Data: volume per atom, maximum zone-centre phonon frequency without LO shift, Young's modulus and elastic constant C33 of crystals of space group P4/mmm that contain ruthenium

The following 8 crystals of space group P4/mmm that contain ruthenium are listed with their volume per atom, maximum zone-centre phonon frequency without LO shift, Young's modulus and elastic constant C33, as calculated in UPET with PET-OMat-S.

| crystal | volume per atom (Å³) | max. phonon at Γ, no LO shift (cm⁻¹) | Young's modulus (GPa) | C33 (GPa) |
|---|---|---|---|---|
| NbRu | 16.10 | 148.30 | 136.7 | 284.8 |
| Ti2RhRu | 14.77 | 266.95 | 168.4 | 241.4 |
| Al3AuRu2 | 14.36 | 405.91 | 221.2 | 295.1 |
| Ba2VRuO6 | 13.04 | 582.99 | 223.1 | 296.0 |
| Ga2IrRu | 14.03 | 238.38 | 228.7 | 333.1 |
| RuMo | 14.81 | 197.75 | 273.1 | 358.9 |
| TaAlRu2 | 14.84 | 351.40 | 286.0 | 395.2 |
| TaCo2Ru | 12.98 | 231.63 | 303.9 | 339.8 |

Young's modulus ranges from 136.7 GPa for NbRu to 303.9 GPa for TaCo2Ru. As a tendency, elastic constant C33 is higher in crystals whose Young's modulus is higher. Ti2RhRu and NbRu depart from this. The Young's modulus of Ti2RhRu is higher (168.4 GPa against 136.7 GPa), but its elastic constant C33 is lower (241.4 GPa against 284.8 GPa).